**Distance to the site's neighbours, change in volume per atom and maximum gap near the Fermi level across point defects in crystals that contain aluminium**

Below are distance to the site's neighbours, change in volume per atom and maximum gap near the Fermi level of 16 point defects in crystals that contain aluminium. All values come from PBEsol calculations in VASP 6.6.1.

| crystal | crystal structure | defect | mean distance to neighbours (Å) | change in volume (%) | max. gap near the Fermi level (eV) |
|---|---|---|---|---|---|
| Al2GaIn2Sb5 | Imm2 | Cd-doped, cell of 30 atoms | 2.76 | -0.45 | 0.21 |
| Al2SbAs | R3m | Be-doped, cell of 28 atoms | 2.37 | -2.34 | 0.48 |
| Al4Sb3P | Pmm2 | Si-doped, +2% biaxial strain in the (001) plane, cell of 32 atoms | 2.48 | 0.35 | 0.58 |
| GaAlAs2 | Cm | Ge-doped, cell of 24 atoms | 2.45 | 0.30 | 0.60 |
| AlGa4As5 | I-4 | S-doped, cell of 30 atoms | 2.47 | 0.58 | 0.62 |
| GaAl3As4 | R3m | 8.33% Si | 2.43 | -0.21 | 0.63 |
| Al5InP6 | C222 | Si-doped, cell of 24 atoms | 2.47 | 0.93 | 0.91 |
| AlInP2 | R3m | Si-doped, cell of 28 atoms | 2.31 | -0.72 | 1.11 |
| Al2InP3 | P3m1 | Mg-doped, cell of 24 atoms | 2.48 | -0.78 | 1.13 |
| AlAgS2 | I-42d | Te-doped, cell of 32 atoms | 2.64 | 2.34 | 1.57 |
| AlGaIn2O6 | P-6m2 | Si-doped, cell of 40 atoms | 1.77 | 0.68 | 1.69 |
| AlGaO3 | R32 | Pb-doped, cell of 40 atoms | 2.27 | 3.57 | 1.90 |
| Al2Ga3N5 | Cm | Sn-doped, cell of 30 atoms | 2.09 | 3.61 | 1.99 |
| GaAlN2 | P-4m2 | 12.5% O | 1.95 | 1.15 | 2.15 |
| AlInO3 | R32 | Mo-doped, cell of 40 atoms | 2.12 | -0.63 | 2.30 |
| LiAlO2 | P3m1 | Mg-doped, cell of 36 atoms | 2.04 | 0.18 | 2.70 |

The maximum gap near the Fermi level is largest for Mg-doped LiAlO2, at 2.70 eV, and smallest for Cd-doped Al2GaIn2Sb5, at 0.21 eV. Where the maximum gap near the Fermi level is larger, the distance to the site's neighbours is mostly smaller. Te-doped AlAgS2 departs from this. Its maximum gap near the Fermi level is larger than that of Be-doped Al2SbAs (1.57 eV against 0.48 eV), yet its distance to the site's neighbours is larger (2.64 Å against 2.37 Å). The mean maximum gap near the Fermi level is 2.15 eV for the 4 crystals that contain oxygen and 1.00 eV for the remainder.